Calculated lattice parameter a, density of states near the Fermi level and Fermi velocity of crystals of the CsCl type

For 8 crystals of the CsCl type, the lattice parameter a, density of states near the Fermi level and Fermi velocity were calculated with PBE+D3(BJ), using CP2K. The results are given in the table below.

<table>
<tr><th>crystal</th><th>a (Å)</th><th>DOS within 0.2 eV of the Fermi level (states/eV per atom)</th><th>mean Fermi velocity (×10⁵ m/s)</th></tr>
<tr><td>CaTl</td><td>3.83</td><td>0.5</td><td>9.309</td></tr>
<tr><td>LiMg</td><td>3.37</td><td>0.4</td><td>10.450</td></tr>
<tr><td>ZnAu</td><td>3.14</td><td>0.2</td><td>14.482</td></tr>
<tr><td>LaMg</td><td>3.94</td><td>1.0</td><td>3.675</td></tr>
<tr><td>MgAg</td><td>3.29</td><td>0.3</td><td>13.527</td></tr>
<tr><td>LiPb</td><td>3.53</td><td>0.3</td><td>14.689</td></tr>
<tr><td>ZnAg</td><td>3.13</td><td>0.2</td><td>14.310</td></tr>
<tr><td>CdAu</td><td>3.33</td><td>0.2</td><td>14.964</td></tr>
</table>

At the upper end of the lattice parameter a values is LaMg, with 3.94 Å. At the lower end is ZnAg, with 3.13 Å. In most cases, a larger lattice parameter a goes together with a higher density of states near the Fermi level. Compare LiPb and LiMg: the lattice parameter a is larger for LiPb (3.53 Å as opposed to 3.37 Å), yet the density of states near the Fermi level of LiPb is lower, at 0.3 states/eV per atom against 0.4 states/eV per atom.